Data set: crystals that contain nitrogen and their mean nearest-neighbour distance and Fermi velocity

This exercise uses calculated data for 10 crystals that contain nitrogen. The table gives mean nearest-neighbour distance and Fermi velocity, obtained with optB88-vdW in SIESTA.

\begin{tabular}{lrrr}
\hline
crystal & structure & mean nearest-neighbour distance (Å) & mean Fermi velocity (×10⁵ m/s) \\
\hline
BN & WC type & 1.8300 & 8.52 \\
Zr2SN & P4/mmm & 2.4763 & 7.84 \\
WN & WC type & 2.2100 & 6.91 \\
ZrTiCN & P4/mmm & 2.2421 & 6.41 \\
Zr2TeN & P4/mmm & 2.7017 & 5.74 \\
NbMoN2 & R-3m & 2.2001 & 4.94 \\
ZnSiN2 & P-6m2 & 1.8331 & 4.67 \\
RuMoN2 & R-3m & 2.1664 & 4.03 \\
NbN & wurtzite & 1.9901 & 3.04 \\
InN & rock salt & 2.3697 & 2.71 \\
\hline
\end{tabular}

The mean nearest-neighbour distance ranges from 1.8300 Å for BN to 2.7017 Å for Zr2TeN. So Zr2TeN has the largest value, and BN has the smallest. Does the mean nearest-neighbour distance follow the Fermi velocity? For these crystals, no clear pattern emerges.